**Table of density and mean nearest-neighbour distance for crystals that contain nitrogen**

This table collects the density and mean nearest-neighbour distance of 9 crystals that contain nitrogen. The values come from r2SCAN calculations carried out in VASP. Mean atomic masses are taken from the formulas, not from the calculations.

| crystal | structure | density (g/cm³) | mean nearest-neighbour distance (Å) | mean atomic mass (u) |
|---|---|---|---|---|
| Ti2N | rutile | 4.927 | 2.0752 | 36.6 |
| ZnAgN | half-Heusler | 7.745 | 2.3536 | 62.4 |
| ZrV4N5 | Immm | 6.416 | 2.0421 | 36.5 |
| HfMo2N3 | P-6m2 | 10.761 | 2.2079 | 68.7 |
| MgGeN2 | R-3m | 5.518 | 2.0752 | 31.2 |
| HfTi3AlN3 | P-6m2 | 6.814 | 2.2148 | 48.9 |
| In2PN | Cm | 5.647 | 2.2683 | 68.7 |
| Y3AlN4 | R-3m | 5.564 | 2.3339 | 43.7 |
| CaMgHN | Imma | 2.443 | 2.1535 | 19.8 |

- Crystals with a higher density tend to have a higher mean atomic mass as well.
- The trend does not hold for ZrV4N5 against Y3AlN4. Although ZrV4N5 has a higher density, 6.416 g/cm³ compared with 5.564 g/cm³, its mean atomic mass of 36.5 u is lower than the 43.7 u of Y3AlN4.
- Density is the mean atomic mass over the volume per atom. The atoms of Y3AlN4 are heavier, but its volume per atom, 13.048 Å³, exceeds that of ZrV4N5, 9.447 Å³, by enough to make Y3AlN4 the less dense crystal.
- Likewise, the density of HfTi3AlN3 is higher than that of In2PN (6.814 g/cm³ against 5.647 g/cm³), but its mean atomic mass, at 48.9 u, is lower than that of In2PN (68.7 u).
- The lower density of In2PN follows from the room its atoms occupy, 20.190 Å³ per atom against 11.914 Å³ for HfTi3AlN3. This outweighs their greater mass, since density is mean atomic mass divided by volume per atom.
- The highest density in the table belongs to HfMo2N3 (10.761 g/cm³), the lowest to CaMgHN (2.443 g/cm³).